## Calculated volume per atom and minimum direct gap of crystals of three elements

For 12 crystals of three elements, the volume per atom and minimum direct gap below were calculated with PBE+D3(BJ) in VASP 6.6.1.

| crystal | volume per atom (Å³) | minimum direct gap (eV) |
|---|---|---|
| MoSeS (P6_3mc) | 18.4 | 1.595 |
| NbBiC2 (P6_3mc) | 18.4 | 0.977 |
| RbCdF3 (cubic perovskite) | 17.9 | 4.511 |
| NbPS4 (Cm) | 17.7 | 0.587 |
| MgBe3O4 (P3m1) | 8.1 | 4.724 |
| VAsO5 (Pmn2_1) | 13.1 | 1.773 |
| Zn2SeS (P-4m2) | 21.0 | 1.627 |
| Ga4TeSe3 (P2/m) | 25.9 | 0.554 |
| GaIn3Se4 (Cm) | 28.1 | 0.310 |
| BiSb3S6 (R3m) | 24.1 | 0.280 |
| ZnPbSe2 (P-6m2) | 30.8 | 0.190 |
| CaPbF4 (P4/nmm) | 15.8 | 4.239 |

- Of these, ZnPbSe2 has the largest volume per atom (30.8 Å³) and MgBe3O4 the smallest volume per atom (8.1 Å³).
- Crystals with a larger minimum direct gap mostly have a smaller volume per atom.
- The tendency does not hold for Zn2SeS against NbPS4. With a minimum direct gap of 1.627 eV against 0.587 eV, Zn2SeS still has a volume per atom of 21.0 Å³, which is larger than the 17.7 Å³ of NbPS4.
- Compare RbCdF3 with VAsO5 as well. The minimum direct gap of RbCdF3 is larger (4.511 eV versus 1.773 eV), while its volume per atom is larger (17.9 Å³ versus 13.1 Å³), which is another exception.